The following values of lattice parameter c and volume per atom were obtained by calculation for 6 crystals of space group Cccm. All calculations used PET-OMAD-S as implemented in UPET.

| crystal | c (Å) | volume per atom (Å³) |
|---|---|---|
| Sc2GeTe4 | 8.1891 | 28.04 |
| AgSe | 6.6290 | 24.46 |
| CaGa2S4 | 10.0284 | 21.37 |
| Sc2GeS4 | 7.2890 | 19.95 |
| YSc2InN4 | 6.5301 | 12.30 |
| YSc2AlN4 | 6.3946 | 11.40 |

The volume per atom ranges from 11.40 Å³ for YSc2AlN4 to 28.04 Å³ for Sc2GeTe4. In general, the volume per atom is larger where the lattice parameter c is larger.

CaGa2S4 and Sc2GeTe4 do not follow the tendency. The lattice parameter c is 10.0284 Å for CaGa2S4 and 8.1891 Å for Sc2GeTe4, so larger for CaGa2S4, while the volume per atom of CaGa2S4 (21.37 Å³) is smaller than that of Sc2GeTe4 (28.04 Å³). With a lattice parameter c of 6.6290 Å, AgSe is close to YSc2InN4 (6.5301 Å). The volume per atom of the two is nonetheless quite different, 24.46 Å³ for AgSe and 12.30 Å³ for YSc2InN4.